Calculated values of band gap and mean nearest-neighbour distance for crystals of space group R3m

The following table holds the band gap and mean nearest-neighbour distance of 12 crystals of space group R3m. Each value was obtained from an RPBE calculation in GPAW 26.7.0.

```
crystal,band gap (eV),mean nearest-neighbour distance (Å)
SrHfO3,3.80,2.2253
Si6GeSn,0.31,2.4407
K2ZrAlBO6,3.40,1.8500
Al2AsP,1.53,2.4281
Si6SnPb,0.00,2.4868
Ga2AsP,0.59,2.4469
ZnHgTeSe,0.00,2.6204
Cd2TeSe,0.28,2.7616
Si2GeSn,0.00,2.4957
BaTiO3,2.78,2.0566
CdHgTeSe,0.00,2.7706
ZrAlAg2BO6,1.00,1.8127
```

The 4 crystals that contain oxygen have a mean band gap of 2.75 eV. The others average 0.34 eV. The mean nearest-neighbour distance mostly falls as the band gap rises. One exception is SrHfO3. Its band gap of 3.80 eV exceeds the 1.00 eV of ZrAlAg2BO6, but its mean nearest-neighbour distance (2.2253 Å) is larger than that of ZrAlAg2BO6 (1.8127 Å).

The calculations leave open whether each of these crystals can be made. Some exist only as proposals on paper.